### Computed maximum zone-centre phonon frequency without LO shift, density and formation energy for crystals of two elements

Here are the calculated maximum zone-centre phonon frequency without LO shift, density and formation energy of 11 crystals of two elements. Method: PET-OMAD-S, run in UPET.

| crystal | max. phonon at Γ, no LO shift (cm⁻¹) | density (g/cm³) | formation energy (eV/atom) |
|---|---|---|---|
| Hg3Sn (C2/m) | 128.1 | 12.1 | -0.01 |
| KPb3 (R-3m) | 129.0 | 8.5 | -0.12 |
| TaPt (P4/mmm) | 159.5 | 19.7 | -0.66 |
| ZnAg3 (Cu3Au type) | 181.3 | 10.2 | -0.05 |
| Cu2Sb (P4/nmm) | 192.1 | 8.7 | 0.01 |
| CuW (P4/nmm) | 224.1 | 14.8 | 0.30 |
| AlP (rock salt) | 245.3 | 3.0 | -0.37 |
| CaCl2 (Pbcn) | 249.2 | 2.3 | -2.45 |
| MgRh (CsCl type) | 283.7 | 7.2 | -0.39 |
| InP (zinc blende) | 294.9 | 4.8 | -0.20 |
| NbAl (Cmmm) | 314.6 | 6.1 | -0.27 |

Crystals with a higher maximum zone-centre phonon frequency without LO shift mostly have a lower density. CuW is an exception. Its maximum zone-centre phonon frequency without LO shift is higher than that of KPb3 (224.1 cm⁻¹ against 129.0 cm⁻¹), but its density is higher (14.8 g/cm³ against 8.5 g/cm³). The same holds for NbAl and CaCl2. NbAl has a higher maximum zone-centre phonon frequency without LO shift than CaCl2 (314.6 cm⁻¹ and 249.2 cm⁻¹). Its density, however, is higher (6.1 g/cm³ and 2.3 g/cm³).